**Young's modulus, longitudinal speed of sound, density and elastic constant C12 of crystals that contain ruthenium: calculated values**

The table lists the Young's modulus, longitudinal speed of sound, density and elastic constant C12 of 8 crystals that contain ruthenium, calculated with LDA in GPAW.

| crystal | Young's modulus (GPa) | longitudinal speed of sound (km/s) | density (g/cm³) | C12 (GPa) |
|---|---|---|---|---|
| AlRu (CsCl type) | 304.6 | 6.885 | 8.2 | 169 |
| RuSi (P2_13) | 288.8 | 6.756 | 8.4 | 187 |
| RuGe (CsCl type) | 227.8 | 5.776 | 10.9 | 148 |
| Pd3Ru (Cu3Au type) | 275.3 | 5.620 | 12.6 | 215 |
| ScRu (CsCl type) | 160.4 | 5.606 | 7.9 | 113 |
| RuGe (P2_13) | 237.1 | 5.598 | 10.5 | 170 |
| TaNbRuW (F-43m) | 321.9 | 5.415 | 15.0 | 172 |
| TaRuW2 (F-43m) | 334.9 | 5.188 | 17.7 | 225 |

The elastic constant C12 ranged from 113 GPa for ScRu to 225 GPa for TaRuW2. The density tended to rise with the elastic constant C12.

The comparison of RuSi with RuGe (CsCl type) ran counter to this: an elastic constant C12 of 187 GPa against 148 GPa came with a density of 8.4 g/cm³ against 10.9 g/cm³, so the density of RuSi was lower. The density of RuGe (P2_13) (10.5 g/cm³) and that of TaNbRuW (15.0 g/cm³) differed clearly, although their elastic constant C12 was nearly the same, at 170 GPa and 172 GPa.